## Mean nearest-neighbour distance, surface energy, band gap and ionisation energy for a set of films with (100) faces that contain oxygen

For 7 films with (100) faces that contain oxygen, the mean nearest-neighbour distance, surface energy, band gap and ionisation energy were calculated with PBE, using Quantum ESPRESSO 7.5, and are collected in the table that follows.

\begin{tabular}{lrrrrrr}
\hline
crystal & crystal structure & film & mean nearest-neighbour distance (Å) & surface energy (J/m²) & band gap (eV) & ionisation energy (eV) \\
\hline
HfO2(100) & rutile & 12.1 Å & 2.037 & 1.2 & 4.1 & 7.67 \\
MgZnO2(100) & Pmn2\_1 & 8.3 Å & 1.942 & 1.1 & 2.1 & 5.74 \\
ZrO2(100) & I4\_1/amd & 6.0 Å & 2.005 & 0.9 & 3.6 & 6.49 \\
Sr2HfTiO6(100) & I4/m & 5.7 Å & 2.027 & 0.9 & 3.5 & 5.34 \\
CaMnO3(100) & Pnma & 5.4 Å & 1.902 & 0.8 & 0.9 & 5.16 \\
AlGaO3(100) & C2/m & 10.4 Å & 1.848 & 0.6 & 2.6 & 6.88 \\
BaSeO4(100) & Pnma & 9.2 Å & 1.835 & 0.4 & 3.6 & 5.76 \\
\hline
\end{tabular}

The highest surface energy in the table belongs to HfO2(100) (1.2 J/m²), the lowest to BaSeO4(100) (0.4 J/m²). In most cases, the crystals whose mean nearest-neighbour distance is larger are also those whose surface energy is higher. The tendency does not hold in every case. Compare Sr2HfTiO6(100) and MgZnO2(100): the former has the larger mean nearest-neighbour distance (2.027 Å against 1.942 Å), but its surface energy is lower (0.9 J/m² against 1.1 J/m²).